Table of mean nearest-neighbour distance and band gap for films with (11-20) faces

The mean nearest-neighbour distance and band gap in this table belong to 11 films with (11-20) faces and result from calculations with PBEsol in VASP 6.6.1.

```
crystal          crystal structure                    film  mean nearest-neighbour distance (Å)  band gap (eV)
PtSn(11-20)              NiAs type                   4.1 Å                                2.685            0.0
MgBi(11-20)                WC type                   5.5 Å                                3.013            0.0
InBSb2(11-20)                 P3m1                   6.1 Å                                2.293            0.0
Ti(11-20)                      hcp                   7.2 Å                                2.715            0.0
ScB2(11-20)                      –  8 Å, Sc at the surface                                1.960            0.0
CaMgSi(11-20)                P-6m2                   9.1 Å                                2.785            0.0
ZnInNiBi(11-20)               P3m1                   6.4 Å                                2.536            0.0
Ga5As3P2(11-20)                R3m                   5.9 Å                                2.390            0.2
In5As2P3(11-20)                R3m                   6.3 Å                                2.560            0.5
Ca4Sb2Se(11-20)              P-6m2                   5.0 Å                                2.879            0.7
Cs2O(11-20)                   R-3m                  12.4 Å                                2.681            0.8
```

The mean nearest-neighbour distance ranges from 1.960 Å for ScB2(11-20) up to 3.013 Å for MgBi(11-20). If you sort by band gap, the mean nearest-neighbour distances come out with no clear pattern.